### Computed elastic constant C11 and Poisson's ratio of crystals that contain vanadium

This memo covers 9 crystals that contain vanadium. For each one the table gives elastic constant C11 and Poisson's ratio, as calculated with PBE in GPAW.

| crystal | structure | C11 (GPa) | Poisson's ratio |
|---|---|---|---|
| VAg3 | Cu3Au type | 111.2 | 0.364 |
| VRuSi | half-Heusler | 216.7 | 0.409 |
| VRuSb | half-Heusler | 232.9 | 0.365 |
| VPd3 | Cu3Au type | 256.1 | 0.300 |
| VRu | CsCl type | 319.2 | 0.358 |
| VCoSi | half-Heusler | 319.8 | 0.269 |
| V2SiC | P4/mmm | 326.8 | 0.300 |
| V2RuW | Heusler | 440.0 | 0.299 |
| VN | rock salt | 618.0 | 0.283 |

The highest elastic constant C11 in the table belongs to VN, at 618.0 GPa, and the lowest to VAg3, at 111.2 GPa. In most cases a higher Poisson's ratio goes along with a lower elastic constant C11. V2RuW and VCoSi are a case where it does not hold. V2RuW has 0.299 for Poisson's ratio and VCoSi has 0.269, yet the elastic constant C11 of V2RuW is higher, at 440.0 GPa against 319.8 GPa.